Minimum direct gap and effective electron mass for a set of crystals that contain calcium

Listed below are the minimum direct gap and effective electron mass of 14 crystals that contain calcium, as calculated with LAK in VASP. Before these calculations, the crystal structures had been relaxed with PBE. No calculation is needed for the mean atomic mass, which follows from the formula alone.

```
crystal,structure,minimum direct gap (eV),mean atomic mass (u),electron mass (mₑ)
CaIn2AsP,P6_3mc,1.018,75,0.248
CaIn2Se4,I-42m,1.749,84,0.211
Ba2CaSn3O9,Amm2,2.045,54,0.211
CaY2S4,spinel,3.156,49,0.552
CaSn2PbO6,Amm2,3.158,58,0.285
CaZr2PbO6,P4/mmm,3.422,53,0.707
CaMgC4,Cm,3.492,19,0.519
Ca3Ti2SnO9,Amm2,3.573,32,1.074
Ca2ZrSnO6,Amm2,3.749,39,0.477
Ca2HfSnO6,Amm2,3.787,47,0.390
Ca2PbBr6,P-3m1,4.041,85,0.752
Ba2CaHf3O9,Amm2,4.625,66,0.649
Ca2PbCl6,P-3m1,4.757,56,0.831
Ca2PbF6,P-3m1,5.526,45,0.697
```

Along Ca2PbF6 0.697 mₑ, Ca2PbCl6 0.831 mₑ, Ca2PbBr6 0.752 mₑ, where one element moves down its group of the periodic table, the effective electron mass follows no single direction. Across the table, a larger effective electron mass is mostly found in crystals whose minimum direct gap is larger. For Ca2HfSnO6 and CaZr2PbO6 the tendency is reversed: minimum direct gap 3.787 eV against 3.422 eV, effective electron mass 0.390 mₑ against 0.707 mₑ, so Ca2HfSnO6 has the larger minimum direct gap but the smaller effective electron mass. Ba2CaHf3O9 and Ca3Ti2SnO9 form a further exception. The minimum direct gap of Ba2CaHf3O9, 4.625 eV, is larger than the 3.573 eV of Ca3Ti2SnO9, whereas the effective electron mass of Ba2CaHf3O9, 0.649 mₑ, is smaller than the 1.074 mₑ of Ca3Ti2SnO9.

Calculations of this kind do not show whether all of these crystals can be made. Some of them exist only on paper.